# Mean nearest-neighbour distance, isotopically pure lattice thermal conductivity at 300 K, density and minimum optical phonon frequency computed for crystals of space group P6_3/mmc

The table lists mean nearest-neighbour distance, isotopically pure lattice thermal conductivity at 300 K, density and minimum optical phonon frequency for 10 crystals of space group P6_3/mmc, calculated with PBEsol in VASP.

```
crystal  mean nearest-neighbour distance (Å)  lattice thermal conductivity at 300 K, single isotopes (W/(m K))  density (g/cm³)  min. optical phonon at Γ (cm⁻¹)
YCuO2                                  1.921                                                             17.26            5.082                            36.13
AlAuO2                                 1.966                                                             38.79            9.600                            58.40
InAgO2                                 2.090                                                             17.75            7.214                            28.86
MgMoN2                                 2.118                                                             66.73            6.440                           122.48
ScN                                    2.134                                                             74.23            3.709                           240.16
NaBeP                                  2.423                                                             14.34            2.064                           102.39
NaBeAs                                 2.505                                                             10.40            3.197                            66.60
NaS                                    2.513                                                              1.63            2.118                            64.67
NaBeSb                                 2.698                                                              6.66            3.752                            48.90
InTlS2                                 2.765                                                              1.38            6.820                            35.18
```

The isotopically pure lattice thermal conductivity at 300 K and the mean nearest-neighbour distance tend to move in opposite directions across the table. Compare ScN with YCuO2: isotopically pure lattice thermal conductivity at 300 K 74.23 W/(m K) and 17.26 W/(m K), mean nearest-neighbour distance 2.134 Å and 1.921 Å. Here the higher isotopically pure lattice thermal conductivity at 300 K comes with the larger mean nearest-neighbour distance. Isotopically pure lattice thermal conductivity at 300 K down the group, one element varied: NaBeP 14.34 W/(m K), NaBeAs 10.40 W/(m K), NaBeSb 6.66 W/(m K). Each step is a decrease.